I ran optB88-vdW calculations in SIESTA for 6 point defects in crystals that contain oxygen, and the table gives the resulting distance to the site's neighbours, maximum gap near the Fermi level and maximum atomic spin moment.

```
crystal    crystal structure                                              defect  mean distance to neighbours (Å)  max. gap near the Fermi level (eV)  max. spin moment of an atom (μB)
Zr3SiO8                 Cmmm                          Nb-doped, cell of 24 atoms                            2.085                               1.504                               0.8
Hf2GeSnO6                  –                   Nb-doped, sheet, cell of 30 atoms                            2.062                               2.454                               0.6
Mg7ZnO8                 P2/m                                            14.3% Li                            2.166                               3.939                               0.2
BaSrTi2O6               Amm2                                             4.17% P                            2.354                               0.872                               0.5
TlSbO2                  P4mm  12.5% Zn, −2.25% biaxial strain in the (001) plane                            2.066                               1.093                               0.3
HfO2                  P2_1/c                                             12.5% N                            2.258                               2.826                               0.6
```

The smallest distance to the site's neighbours belonged to Nb-doped Hf2GeSnO6 (2.062 Å) and the largest distance to the site's neighbours to BaSrTi2O6 with 4.17% P (2.354 Å). The maximum atomic spin moment did not follow the distance to the site's neighbours in any clear way here. Nb-doped Hf2GeSnO6 and TlSbO2 with 12.5% Zn had nearly the same distance to the site's neighbours (2.062 Å and 2.066 Å) but clearly different maximum atomic spin moment: 0.6 μB against 0.3 μB.